Table of lattice parameter a, shear modulus and bulk modulus for crystals of space group P-42m that contain phosphorus

Here are lattice parameter a, shear modulus and bulk modulus for 6 crystals of space group P-42m that contain phosphorus. The calculations used PBEsol and were carried out in Quantum ESPRESSO 7.5.

```
crystal,a (Å),shear modulus (GPa),bulk modulus (GPa)
In4SbAs2P,6.1476,24.7,54.35
In4SbAsP2,6.0804,25.8,56.50
Al4Sb2AsP,5.8563,34.8,64.57
Al4SbAs2P,5.7451,37.5,69.60
Ga4SbAs2P,5.7224,40.8,67.90
AlGaB2P4,4.9029,78.8,115.71
```

The lattice parameter a ranges from 4.9029 Å for AlGaB2P4 to 6.1476 Å for In4SbAs2P. The order by lattice parameter a is the exact reverse of the order by shear modulus. There is no exception.

In Al4SbAs2P 5.7451 Å, Ga4SbAs2P 5.7224 Å, In4SbAs2P 6.1476 Å, one element goes down its group of the periodic table. The lattice parameter a rises and falls along the series. The mean lattice parameter a is 5.5014 Å for the 3 crystals that contain aluminium. For the remaining crystals it is 5.9835 Å.